Reading a table of crystals of space group P2_13: mean nearest-neighbour distance and density

The mean nearest-neighbour distance and density of 9 crystals of space group P2_13 appear in the table that follows. They come from calculations with PET-OMAD-S, carried out in UPET. The mean atomic mass is not a result of the calculations. It follows directly from the chemical formula.

| crystal | mean nearest-neighbour distance (Å) | density (g/cm³) | mean atomic mass (u) |
|---|---|---|---|
| PtGe | 2.5649 | 13.9 | 133.86 |
| OsSi | 2.3775 | 13.6 | 109.16 |
| BeAu | 2.4812 | 13.6 | 102.99 |
| TiPt | 2.6319 | 12.9 | 121.47 |
| PtSi | 2.4492 | 12.7 | 111.58 |
| MoGe | 2.4851 | 9.3 | 84.29 |
| PdSi | 2.5553 | 8.0 | 67.25 |
| NiSi | 2.3439 | 6.5 | 43.39 |
| AlCo | 2.3615 | 6.1 | 42.96 |

The density and the mean atomic mass broadly rise together: the crystals with a higher density are, for the most part, those with a higher mean atomic mass. Compare BeAu with PtSi. The density of BeAu is higher (13.6 g/cm³ against 12.7 g/cm³), while its mean atomic mass is lower (102.99 u against 111.58 u). The atoms of PtSi take up more room than those of BeAu, at 14.6 Å³ against 12.6 Å³. Because density is the mean atomic mass divided by the volume per atom, that is the whole reason PtSi is the less dense, even though its atoms are heavier. Averaged over the 3 crystals that contain platinum, the density comes to 13.2 g/cm³, compared with 9.5 g/cm³ for the rest.